Crystals of space group I-4 that contain oxygen: Poisson's ratio, elastic constant C13 and minimum direct gap from calculations

The table below lists 9 crystals of space group I-4 that contain oxygen with their Poisson's ratio, elastic constant C13 and minimum direct gap. All of these values come from PBEsol calculations run in the unnamed plane-wave code.

```
crystal    Poisson's ratio  C13 (GPa)  minimum direct gap (eV)
ZrHfGe2O8           0.3189     138.62                    4.145
HfGe2SnO8           0.3399     129.78                    2.390
YV2InO8             0.3585     111.35                    2.080
Ga2CdO4             0.3505      69.81                    1.774
BPO4                0.1107      43.64                    7.533
BeSeO4              0.1637      25.42                    4.612
GaPO4               0.1941      21.20                    5.059
AlPO4               0.0993      13.11                    5.761
ScBiO4              0.2653       6.19                    2.240
```

As a rough pattern, crystals with a larger minimum direct gap tend to have a lower Poisson's ratio, though not every pair follows it. ZrHfGe2O8 and ScBiO4 go against the trend. ZrHfGe2O8 has the larger minimum direct gap of the two (4.145 eV versus 2.240 eV), but its Poisson's ratio of 0.3189 is higher than the 0.2653 we get for ScBiO4. The Poisson's ratio in BPO4 0.1107, AlPO4 0.0993, GaPO4 0.1941, where one element steps down its group, neither increases nor decreases throughout. Of all the crystals here, YV2InO8 has the highest Poisson's ratio, at 0.3585, and AlPO4 has the lowest, at 0.0993. If we split the table, the 3 crystals that contain phosphorus average 0.1347 in Poisson's ratio, and the others average 0.2995.